Shear modulus, Poisson's ratio and formation energy for a set of crystals that contain palladium

Calculations with PET-OMat-S in UPET 0.3.1 gave the shear modulus, Poisson's ratio and formation energy of 14 crystals that contain palladium, which are listed in the table.

```json
[
  {"crystal": "FeCo2Pd", "structure": "P4/mmm", "shear modulus (GPa)": 77, "Poisson's ratio": 0.30, "formation energy (eV/atom)": 0.02},
  {"crystal": "LaPdPt4", "structure": "Cmmm", "shear modulus (GPa)": 67, "Poisson's ratio": 0.32, "formation energy (eV/atom)": -0.74},
  {"crystal": "NiPd", "structure": "P3m1", "shear modulus (GPa)": 66, "Poisson's ratio": 0.33, "formation energy (eV/atom)": 0.05},
  {"crystal": "NiPd", "structure": "P4/mmm", "shear modulus (GPa)": 66, "Poisson's ratio": 0.33, "formation energy (eV/atom)": 0.02},
  {"crystal": "Ni3PdSi4", "structure": "Pm", "shear modulus (GPa)": 61, "Poisson's ratio": 0.33, "formation energy (eV/atom)": -0.47},
  {"crystal": "NiPdPtSi", "structure": "Pmc2_1", "shear modulus (GPa)": 44, "Poisson's ratio": 0.38, "formation energy (eV/atom)": -0.36},
  {"crystal": "ScPd7As2", "structure": "I4/mmm", "shear modulus (GPa)": 42, "Poisson's ratio": 0.36, "formation energy (eV/atom)": -0.59},
  {"crystal": "CoPdRuSi6", "structure": "P3m1", "shear modulus (GPa)": 40, "Poisson's ratio": 0.37, "formation energy (eV/atom)": -0.32},
  {"crystal": "Ti4Pd7Ge6", "structure": "Im-3m", "shear modulus (GPa)": 39, "Poisson's ratio": 0.37, "formation energy (eV/atom)": -0.52},
  {"crystal": "NiPd3Pt2Si3", "structure": "Amm2", "shear modulus (GPa)": 31, "Poisson's ratio": 0.42, "formation energy (eV/atom)": -0.66},
  {"crystal": "Fe2Pd", "structure": "Fmmm", "shear modulus (GPa)": 20, "Poisson's ratio": 0.44, "formation energy (eV/atom)": 0.01},
  {"crystal": "CuAg3Pd2Sn2", "structure": "Pm", "shear modulus (GPa)": 20, "Poisson's ratio": 0.41, "formation energy (eV/atom)": -0.18},
  {"crystal": "Li2InPd", "structure": "F-43m", "shear modulus (GPa)": 17, "Poisson's ratio": 0.36, "formation energy (eV/atom)": -0.50},
  {"crystal": "Au3PdSn4", "structure": "P2/m", "shear modulus (GPa)": 16, "Poisson's ratio": 0.40, "formation energy (eV/atom)": -0.28}
]
```

FeCo2Pd came out with the highest shear modulus (77 GPa), while Au3PdSn4 had the lowest (16 GPa). Where the Poisson's ratio was higher, the shear modulus was mostly lower. NiPdPtSi and Li2InPd did not fit this. The Poisson's ratio of NiPdPtSi was higher (0.38 against 0.36), but its shear modulus, 44 GPa, was higher than the 17 GPa of Li2InPd.